We consider here 11 crystals that contain ruthenium, whose formation energy and mean nearest-neighbour distance were computed with PET-OMat-S in UPET and are listed in the table that follows.

| crystal | formation energy (eV/atom) | mean nearest-neighbour distance (Å) |
|---|---|---|
| ZrRuSi2 (P4/mmm) | -0.3868 | 2.766 |
| TaAgRu2 (Heusler) | 0.1325 | 2.731 |
| RuMo (P-3m1) | 0.1331 | 2.681 |
| Nb3Al3Ru2 (Pmm2) | -0.3271 | 2.678 |
| FeRu (R-3m) | 0.1715 | 2.619 |
| Mn3Ru3Ge2 (Amm2) | -0.0398 | 2.601 |
| NbRuSi2 (I-4m2) | -0.2841 | 2.594 |
| Al3Cu2Ru5 (P2/m) | -0.1887 | 2.574 |
| Zr2Ru3MoSi3 (Amm2) | -0.7488 | 2.536 |
| Al5Ni2AgRu (Pmm2) | -0.0533 | 2.440 |
| Ru8Ge2BP (I4mm) | 0.0375 | 2.292 |

At 2.766 Å, the mean nearest-neighbour distance of ZrRuSi2 is the largest in the table, whereas that of Ru8Ge2BP, at 2.292 Å, is the smallest. Within this table, the formation energy and the mean nearest-neighbour distance show no clear relation to one another.